For 17 crystals of space group P4/mmm that contain oxygen I calculated the minimum optical phonon frequency and density with SevenNet-l3i5, using SevenNet. The results are in the table below.

| crystal | min. optical phonon at Γ (cm⁻¹) | density (g/cm³) |
|---|---|---|
| SrTiAl2O6 | -370 | 4.7 |
| LaTaGe2O6 | -242 | 5.9 |
| Hf2InCuO6 | -203 | 7.7 |
| NaZr2BiO6 | -178 | 5.9 |
| Ba2ScTaO6 | -122 | 6.8 |
| Ca2TiVO6 | -108 | 3.9 |
| RuSnPb2O6 | -99 | 9.1 |
| NaLaHf2O6 | -84 | 7.4 |
| DyBi2O4F | -64 | 8.6 |
| Sr3Zr2NbO9 | -64 | 5.2 |
| LaTa2TlO7 | -38 | 7.8 |
| Sr3Hf2NbO9 | 19 | 6.8 |
| KLaTa2O6 | 24 | 7.9 |
| NaYGe2O6 | 58 | 5.5 |
| Sr2LiAuO4 | 81 | 6.4 |
| Mg2ZnCdO4 | 99 | 5.5 |
| LiInO | 127 | 5.7 |

Of all entries, RuSnPb2O6 has the highest density, at 9.1 g/cm³, and Ca2TiVO6 has the lowest, at 3.9 g/cm³. In this set, density and minimum optical phonon frequency do not seem to be related in any clear way.

If you see a negative frequency in this table, read it as imaginary. It tells us that the structure is not stable in the form I computed.